Calculated density, mean nearest-neighbour distance and longitudinal speed of sound of crystals of two elements

Calculated density, mean nearest-neighbour distance and longitudinal speed of sound are given below for 10 crystals of two elements. All values were obtained with r2SCAN+SOC using VASP.

| crystal | density (g/cm³) | mean nearest-neighbour distance (Å) | longitudinal speed of sound (km/s) |
|---|---|---|---|
| YPb3 (Cu3Au type) | 10.269 | 3.438 | 2.624 |
| ScIn3 (Cu3Au type) | 7.118 | 3.179 | 3.704 |
| YPt3 (Cu3Au type) | 16.265 | 2.898 | 4.234 |
| ScAl3 (Cu3Au type) | 3.065 | 2.889 | 8.032 |
| InAs (wurtzite) | 5.533 | 2.642 | 4.128 |
| TaAs (I4_1md) | 12.200 | 2.613 | 5.137 |
| TaP (I4_1md) | 11.161 | 2.527 | 5.833 |
| Si3As4 (P-43m) | 4.219 | 2.398 | 5.525 |
| ScF3 (ReO3 type) | 2.564 | 2.021 | 7.831 |
| AlF3 (ReO3 type) | 3.008 | 1.796 | 9.210 |

As a rule, though not always, a higher longitudinal speed of sound comes with a smaller mean nearest-neighbour distance. ScAl3 and Si3As4 run against this trend. The longitudinal speed of sound of ScAl3 is higher (8.032 km/s versus 5.525 km/s), while its mean nearest-neighbour distance is larger (2.889 Å versus 2.398 Å). The longitudinal speed of sound is highest for AlF3, at 9.210 km/s, and lowest for YPb3, at 2.624 km/s.